# Summary of mean nearest-neighbour distance and surface energy for films with (11-20) faces that contain nitrogen

All values in the table are calculated. They cover the mean nearest-neighbour distance and surface energy of 6 films with (11-20) faces that contain nitrogen and come from PET-MAD-S 1.6 runs in UPET 0.3.1.

```
crystal        crystal structure   film  mean nearest-neighbour distance (Å)  surface energy (J/m²)
InAlN2(11-20)                R3m  8.3 Å                               1.9121                    1.6
WMoN2(11-20)               P-6m2  4.3 Å                               2.0643                    2.3
ZnGeN2(11-20)               P3m1  4.8 Å                               1.8256                    1.5
ZrNbN2(11-20)              P-6m2  4.6 Å                               2.0823                    2.7
NbWCN(11-20)                P3m1  4.4 Å                               2.0813                    3.3
Nb2N(11-20)                P-31m  7.8 Å                               2.1145                    3.0
```

The mean nearest-neighbour distance generally follows the surface energy: where one is higher, the other is usually larger. Not every pair fits. NbWCN(11-20) has a surface energy of 3.3 J/m² and ZrNbN2(11-20) one of 2.7 J/m², yet the mean nearest-neighbour distance of NbWCN(11-20) (2.0813 Å) is smaller than that of ZrNbN2(11-20) (2.0823 Å).